The net spin moment per atom, density of states near the Fermi level and degree of spin polarisation near the Fermi level of crystals with the cubic Laves structure

The following table presents calculated values of the net spin moment per atom, density of states near the Fermi level and degree of spin polarisation near the Fermi level for 8 crystals with the cubic Laves structure. The calculations were performed in FLEUR with PBE. The crystal structures used in these calculations had previously been relaxed with PBEsol. Whereas the other quantities were calculated, the mean atomic mass is fixed by the chemical formula.

```
crystal  mean atomic mass (u)  net moment per atom (μB)  DOS within 0.2 eV of the Fermi level (states/eV per atom)  degree of spin polarisation (%)
ScFe2                    52.2                      0.86                                                      0.722                             21.6
LuCo2                    97.6                      0.59                                                      1.139                             52.4
CeMg2                    62.9                      0.36                                                      2.609                             65.1
YFe2                     66.9                      0.98                                                      0.956                              1.1
TaFe2                    97.5                      0.76                                                      1.298                             16.6
TaCo2                    99.6                      0.15                                                      1.422                             13.4
Co2Mo                    71.3                      0.48                                                      1.616                             24.3
LuMn2                    94.9                      0.15                                                      1.320                             31.6
```

In most cases, a higher density of states near the Fermi level is accompanied by a smaller net spin moment per atom. Co2Mo departs from this tendency: its density of states near the Fermi level is higher than that of LuMn2 (1.616 states/eV per atom against 1.320 states/eV per atom), yet its net spin moment per atom is larger (0.48 μB against 0.15 μB).